### Elastic constant C13, elastic constant C12 and density, calculated for crystals of space group R-3m

We calculated elastic constant C13, elastic constant C12 and density for 6 crystals of space group R-3m with SevenNet-l3i5, running SevenNet. The values follow. Unlike the other columns, mean atomic mass is taken from the formula, not calculated.

<table>
<tr><th>crystal</th><th>C13 (GPa)</th><th>C12 (GPa)</th><th>mean atomic mass (u)</th><th>density (g/cm³)</th></tr>
<tr><td>ZnSnTe2</td><td>32.3</td><td>44.35</td><td>110</td><td>6.47</td></tr>
<tr><td>AuHg2PtGe2</td><td>37.0</td><td>49.27</td><td>156</td><td>11.38</td></tr>
<tr><td>Rh3Ge2Se2</td><td>40.3</td><td>54.88</td><td>87</td><td>8.54</td></tr>
<tr><td>Nb8C5</td><td>135.1</td><td>112.04</td><td>62</td><td>7.53</td></tr>
<tr><td>Nb5Al2C3</td><td>135.9</td><td>128.57</td><td>55</td><td>6.51</td></tr>
<tr><td>CoNi6Pt</td><td>114.8</td><td>147.13</td><td>76</td><td>10.99</td></tr>
</table>

A higher elastic constant C13 tends to go with a lower mean atomic mass, with some exceptions. AuHg2PtGe2 and ZnSnTe2 go against this tendency. The elastic constant C13 of AuHg2PtGe2 is 37.0 GPa and that of ZnSnTe2 is 32.3 GPa, but the mean atomic mass of AuHg2PtGe2, 156 u, is higher than that of ZnSnTe2, 110 u. Elastic constant C13 ranges from 32.3 GPa for ZnSnTe2 to 135.9 GPa for Nb5Al2C3.